Volume per atom and effective hole mass in crystals of three elements

Using WC as implemented in SIESTA, the volume per atom and effective hole mass were computed for 14 crystals of three elements. The table summarizes these values.

```
crystal	structure	volume per atom (Å³)	hole mass (mₑ)
Hg3PbTe4	P-43m	36.6	0.95
Zn2TeSe	R3m	25.8	0.19
Li2PtCl6	Fm-3m	22.8	2.07
ZrRuTe	half-Heusler	20.8	0.72
K2Sn2O3	I2_13	20.3	0.18
Ag5Cl4F	I4/mmm	20.2	1.94
MgSn3O4	P2_1/m	15.6	2.58
LaTaO4	P2/c	13.6	1.86
LaScO3	P3m1	13.6	1.96
Cu7AuO4	P2/m	13.0	0.32
MnWO4	P2/c	11.3	0.88
GaInO3	R3c	11.2	1.50
TaAlO4	Cmmm	10.4	1.62
TiSiO4	I4_1md	9.1	1.56
```

The effective hole mass does not follow the volume per atom in any evident way here. Among the crystals in the table, MgSn3O4 has the largest effective hole mass, at 2.58 mₑ, and K2Sn2O3 the smallest, at 0.18 mₑ. Averaged over the 3 crystals that contain tellurium, the effective hole mass is 0.62 mₑ. For the remaining crystals the mean is 1.50 mₑ. Little separates K2Sn2O3 and Ag5Cl4F in volume per atom (20.3 Å³ and 20.2 Å³), but their effective hole mass clearly differs, at 0.18 mₑ and 1.94 mₑ respectively.